Here we have calculated the density and lattice parameter a for 15 crystals of the Cu3Au type that contain ruthenium, using PBE as the method and VASP 6.6.1 as the program, and collected the results in a table. The mean atomic mass is listed only for comparison, since it can be found from the formula without any calculation.

\begin{tabular}{lrrr}
\hline
crystal & density (g/cm³) & mean atomic mass (u) & a (Å) \\
\hline
Tl3Ru & 12.74 & 179 & 4.5319 \\
RuW3 & 17.23 & 163 & 3.9766 \\
Hf3Ru & 13.39 & 159 & 4.2893 \\
Ru3Bi & 12.98 & 128 & 4.0311 \\
TlRu3 & 13.29 & 127 & 3.9882 \\
BaRu3 & 9.89 & 110 & 4.2065 \\
Ru3Se & 10.96 & 96 & 3.8684 \\
Ru3As & 11.04 & 95 & 3.8459 \\
Sr3Ru & 4.62 & 91 & 5.0745 \\
CoRu3 & 11.56 & 91 & 3.7329 \\
CrRu3 & 11.01 & 89 & 3.7691 \\
RuAs3 & 7.97 & 81 & 4.0803 \\
Sc3Ru & 4.92 & 59 & 4.2971 \\
Ca3Ru & 3.45 & 55 & 4.7392 \\
RuB3 & 6.83 & 33 & 3.1899 \\
\hline
\end{tabular}

If we sort the table by density, RuW3 comes out on top with 17.23 g/cm³, and Ca3Ru sits at the bottom with 3.45 g/cm³. There is a clear trend between the density and the mean atomic mass. On the whole, the crystals with a higher density also show a higher mean atomic mass. Not every pair follows the trend, however. CoRu3 has a higher density than BaRu3, with 11.56 g/cm³ compared with 9.89 g/cm³, but its mean atomic mass of 91 u is lower than the 110 u of BaRu3. Why is BaRu3 less dense than CoRu3 even though its atoms are heavier? Density is the mean atomic mass divided by the volume per atom, and each atom of BaRu3 occupies 18.5 Å³, against 13.0 Å³ in CoRu3. The larger volume per atom accounts for the lower density. Likewise, RuAs3 and Sr3Ru do not follow the pattern. With 7.97 g/cm³, RuAs3 has the higher density, compared with 4.62 g/cm³ for Sr3Ru, and yet the mean atomic mass of RuAs3, which is 81 u, is lower than that of Sr3Ru, which is 91 u. The heavier atoms of Sr3Ru would, on their own, make it denser than RuAs3. They are, however, spread over more space, 32.7 Å³ per atom compared with 17.0 Å³, and since density is mean atomic mass over volume per atom, this is why Sr3Ru ends up the less dense crystal. It is common for PBE to give slightly larger volumes than measured, which in turn makes the densities slightly too low.